The table below lists the formation energy, effective electron mass and minimum direct gap of 8 crystals that contain germanium, as calculated with r2SCAN in GPAW 26.7.0. It should be kept in mind that the mean atomic mass follows from the composition and was not calculated.

```
crystal        structure  mean atomic mass (u)  formation energy (eV/atom)  electron mass (mₑ)  minimum direct gap (eV)
Si5GeP8               Cc                  32.9                       -0.01                0.44                      0.8
Ge8Te5Se3             Cm                  91.0                       -0.08                0.30                      0.5
Ag2GePbTe4          Ama2                 125.7                       -0.17                0.72                      0.8
Ag4SiGeS6             P1                  60.4                       -0.39                0.21                      1.3
TiNiGe      half-Heusler                  59.7                       -0.76                0.94                      1.7
CsKGeH6O6             R3                  23.1                       -1.40                0.43                      4.7
MgCdGePbO6            R3                  51.3                       -1.67                0.23                      1.1
Si2GeSnO8           Pmmm                  31.3                       -2.16                0.32                      3.2
```

Of the crystals in the table, CsKGeH6O6 has the largest minimum direct gap, at 4.7 eV, and Ge8Te5Se3 has the smallest, at 0.5 eV. The data indicate that formation energy and minimum direct gap tend to move in opposite directions. A higher formation energy is mostly accompanied by a smaller minimum direct gap. One exception is TiNiGe, compared with MgCdGePbO6. Although the formation energy of TiNiGe is higher (-0.76 eV/atom against -1.67 eV/atom), its minimum direct gap (1.7 eV) is larger than that of MgCdGePbO6 (1.1 eV). Averaged over the 3 crystals that contain oxygen, the minimum direct gap is 3.0 eV. For the others, the average is 1.0 eV.